**Oxygen vacancies in crystals that contain oxygen, calculated outward shift of the neighbours, defect formation energy and density of states near the Fermi level**

Below are 13 oxygen vacancies in crystals that contain oxygen with their outward shift of the neighbours, defect formation energy and density of states near the Fermi level. Each value was computed in the unnamed plane-wave code at the PBEsol level.

| crystal | crystal structure | defect | mean outward shift of neighbours (Å) | defect formation energy (eV) | DOS within 0.4 eV of the Fermi level (states/eV per atom) |
|---|---|---|---|---|---|
| Li3FeCo2O6 | C2/m | O vacancy (next to 2 Co, 1 Fe and 3 Li), cell of 35 atoms | 0.022 | 3.0 | 0.28 |
| BaSrRu2O6 | Amm2 | O vacancy (site 3 of 4), cell of 29 atoms | -0.042 | 3.6 | 0.60 |
| TiIr2WO8 | Immm | O vacancy (next to 1 Ir, 1 Ti and 1 W), cell of 23 atoms | -0.258 | 3.8 | 0.23 |
| TiO | C2/m | O vacancy (site 3 of 3), cell of 29 atoms | -0.012 | 5.9 | 0.51 |
| Ba2NaTa3O9 | P-3m1 | O vacancy (5-fold site), cell of 29 atoms | 0.015 | 6.7 | 0.26 |
| WSiGe2O8 | Cmm2 | O vacancy (site 2 of 4), cell of 23 atoms | -0.113 | 4.3 | 0.18 |
| SrCu2O3 | Cmmm | O vacancy (6-fold site), cell of 35 atoms | -0.009 | 3.2 | 0.33 |
| BaTa3O6 | R3m | O vacancy, cell of 29 atoms | 0.007 | 5.5 | 0.39 |
| RuO2 | rutile | O vacancy, cell of 23 atoms | -0.015 | 2.2 | 0.70 |
| NaNiO2 | C2/m | O vacancy, cell of 35 atoms | -0.022 | 2.3 | 0.31 |
| CsO2 | I4/mmm | O vacancy, −2% biaxial strain in the (001) plane, cell of 23 atoms | -0.634 | 0.5 | 1.68 |
| Mg6ZnCrO8 | P4/mmm | O vacancy (next to 2 Cr and 4 Mg), cell of 31 atoms | -0.020 | 5.5 | 0.07 |
| CaMn2Si4O12 | C2 | O vacancy (site 2 of 6), cell of 37 atoms | -0.223 | 5.6 | 0.07 |

Sorting by outward shift of the neighbours does not sort the defect formation energy in any clear way. The outward shift of the neighbours is largest for the O vacancy in Li3FeCo2O6 and smallest for the O vacancy in CsO2. The two values are 0.022 Å and -0.634 Å.

The defects carry no charge. Atoms added or removed are exchanged with the pure elements.